# Computed mean nearest-neighbour distance, density and formation energy for crystals that contain tellurium

The values in the table are the mean nearest-neighbour distance, density and formation energy of 8 crystals that contain tellurium, each calculated with rev-vdW-DF2 in VASP.

```
crystal,structure,mean nearest-neighbour distance (Å),density (g/cm³),formation energy (eV/atom)
Pt8TeSe7,R3m,2.4715,11.459,-0.2706
WMo3Te6Se2,Cm,2.6394,7.954,-0.3027
TaPtTe2Se2,P3m1,2.6414,8.781,-0.3907
W2Sn2TeSe7,P3m1,2.6734,7.519,-0.1674
TaMo3Te7Se,P3m1,2.7200,7.965,-0.3017
GeAs2Te3S,R3m,2.7788,5.879,-0.0654
Zr4Te7Se,P3m1,2.8852,6.204,-0.8352
GeSb2Te3Se,Pm,2.9257,6.165,-0.1416
```

The mean nearest-neighbour distance and the density tended to move in opposite directions in this table. Not every pair followed this tendency. TaPtTe2Se2 had the larger mean nearest-neighbour distance (2.6414 Å against 2.6394 Å for WMo3Te6Se2), yet its density was higher: 8.781 g/cm³ against 7.954 g/cm³.